**Calculated formation energy and density for crystals that contain mercury**

Below you'll find formation energy and density of 11 crystals that contain mercury, as calculated with LDA in CP2K. Keep in mind that the mean atomic mass is simply worked out from the formula.

| crystal | mean atomic mass (u) | formation energy (eV/atom) | density (g/cm³) |
|---|---|---|---|
| Mg2Hg3O5 (Imm2) | 73.0 | -1.30 | 8.479 |
| CdHgS2 (R3m) | 94.3 | -0.47 | 6.369 |
| Cd2HgS3 (Imm2) | 86.9 | -0.54 | 5.888 |
| HgPbBi2 (P4/mmm) | 206.4 | 0.07 | 12.346 |
| Zn5HgTe6 (Cm) | 107.8 | -0.37 | 6.317 |
| ZnHgTeS (Pmm2) | 106.4 | -0.39 | 6.861 |
| Hg5TeS4 (I-4m2) | 125.9 | -0.23 | 7.899 |
| ZnCd2Hg2Te5 (R3m) | 132.9 | -0.28 | 6.807 |
| HgTe (P6_3/mmc) | 164.1 | 0.01 | 8.320 |
| Zr2CdHgS6 (R32) | 68.8 | -1.12 | 5.314 |
| Hg4SnTe4Se (R3m) | 151.0 | -0.14 | 9.502 |

The highest formation energy in the table belongs to HgPbBi2 at 0.07 eV/atom, and the lowest to Mg2Hg3O5 at -1.30 eV/atom. By and large, the mean atomic mass is higher for crystals whose formation energy is higher. An exception shows up with Hg5TeS4, whose formation energy of -0.23 eV/atom is higher than that of ZnCd2Hg2Te5 (-0.28 eV/atom). Its mean atomic mass, 125.9 u, is nonetheless lower than the 132.9 u of ZnCd2Hg2Te5. If you take the 6 crystals that contain tellurium, their formation energy averages -0.23 eV/atom, while the rest come to -0.67 eV/atom. Keep in mind that some of these crystals exist only on paper, and calculations of this kind cannot tell whether each one can be made.